We ran PBEsol calculations in the unnamed plane-wave code for 10 niobium-doped crystals. The table gives the resulting change in volume per atom, density of states near the Fermi level, substitution energy and distance to the site's neighbours for each of them.

| crystal | crystal structure | defect | change in volume (%) | DOS within 0.4 eV of the Fermi level (states/eV per atom) | substitution energy (eV) | mean distance to neighbours (Å) |
|---|---|---|---|---|---|---|
| VIr | P4/mmm | Nb-doped, cell of 32 atoms | 1.077 | 1.037 | 0.045 | 2.7380 |
| TiVGe4 | F222 | Nb-doped, cell of 36 atoms | 0.980 | 0.450 | −0.560 | 2.7684 |
| GaMo2C | P6_3/mmc | Nb-doped, cell of 32 atoms | 0.493 | 0.578 | −0.852 | 2.1434 |
| Pd | fcc | Nb-doped, cell of 27 atoms | 0.457 | 1.391 | −2.942 | 2.7177 |
| Au5Sn | R32 | Nb-doped, cell of 24 atoms | 0.202 | 0.377 | 0.163 | 2.9120 |
| TiAl3 | Cu3Au type | Nb-doped, cell of 32 atoms | 0.187 | 0.562 | 0.434 | 2.8087 |
| TaAl3 | I4/mmm | Nb-doped, cell of 36 atoms | 0.050 | 0.182 | −0.445 | 2.8111 |
| ZrMo2 | I4_1/amd | Nb-doped, −0.8% biaxial strain in the (001) plane, cell of 24 atoms | −0.472 | 0.633 | 0.617 | 3.1323 |
| Zr5Si3 | P6_3/mcm | Nb-doped, cell of 32 atoms | −0.841 | 0.523 | 0.125 | 2.7499 |
| Hf2AgSb3 | P-4m2 | Nb-doped, cell of 24 atoms | −1.044 | 0.498 | 0.693 | 2.9223 |

In most cases, the crystal with the larger distance to the site's neighbours also has the higher substitution energy. This does not hold for Nb-doped TiVGe4 and Nb-doped VIr. The distance to the site's neighbours of Nb-doped TiVGe4 is larger (2.7684 Å against 2.7380 Å), but its substitution energy of −0.560 eV is lower than the 0.045 eV of Nb-doped VIr. The tendency also breaks down for Nb-doped TaAl3 and Nb-doped Zr5Si3. Although Nb-doped TaAl3 has a larger distance to the site's neighbours than Nb-doped Zr5Si3, 2.8111 Å versus 2.7499 Å, its substitution energy of −0.445 eV is lower than the 0.125 eV of Nb-doped Zr5Si3.

All defects here are neutral. Their energies refer to atoms exchanged with the pure elements.